For 18 crystals that contain indium, I give the longitudinal speed of sound, shear modulus and minimum optical phonon frequency below. These are calculated values, obtained with PET-MAD-S 1.6+D3(BJ) as implemented in UPET. The mean atomic mass is not a calculated result. It follows directly from the formula.

| crystal | longitudinal speed of sound (km/s) | shear modulus (GPa) | min. optical phonon at Γ (cm⁻¹) | mean atomic mass (u) |
|---|---|---|---|---|
| NbInF8 (Amm2) | 4.3 | 31.59 | 51 | 36 |
| YScInN3 (Imm2) | 7.3 | 111.47 | 131 | 48 |
| Y2ScInN4 (I-4m2) | 7.4 | 116.72 | 116 | 49 |
| Ga3In2N5 (C2) | 6.5 | 83.05 | 140 | 51 |
| Y3In5N8 (Cmm2) | 6.3 | 96.55 | 113 | 60 |
| YIn2N3 (P-3m1) | 6.3 | 100.44 | 107 | 60 |
| Al2Ga2InAs5 (Cm) | 4.9 | 37.20 | 55 | 68 |
| Ga3In2As4P (R3m) | 4.5 | 34.52 | 37 | 77 |
| GaIn2As2N (I-4m2) | 4.7 | 37.33 | 60 | 77 |
| GaIn2As2P (P-4m2) | 4.5 | 32.34 | 42 | 80 |
| AlIn4As5 (R3m) | 4.3 | 26.87 | 32 | 86 |
| AlIn6As7 (R3m) | 4.2 | 25.84 | 25 | 89 |
| Al2Ga3InSb6 (Cm) | 4.0 | 25.90 | 40 | 92 |
| In2SbP (R3m) | 4.0 | 23.74 | 29 | 96 |
| GaIn5Sb4P2 (Cm) | 3.9 | 24.00 | 32 | 99 |
| In5SbAs4 (I-4m2) | 3.9 | 23.38 | 39 | 100 |
| GaIn5Sb6 (P-4m2) | 3.6 | 22.73 | 34 | 115 |
| InSb (wurtzite) | 3.6 | 20.35 | 33 | 118 |

Mean longitudinal speed of sound: 6.8 km/s for the 4 crystals that contain yttrium, 4.3 km/s for all others. As a rule, the shear modulus is higher where the longitudinal speed of sound is higher, with some exceptions. Compare Ga3In2N5 with YIn2N3: Ga3In2N5 has the higher longitudinal speed of sound (6.5 km/s versus 6.3 km/s), but a shear modulus (83.05 GPa) that is lower than that of YIn2N3 (100.44 GPa).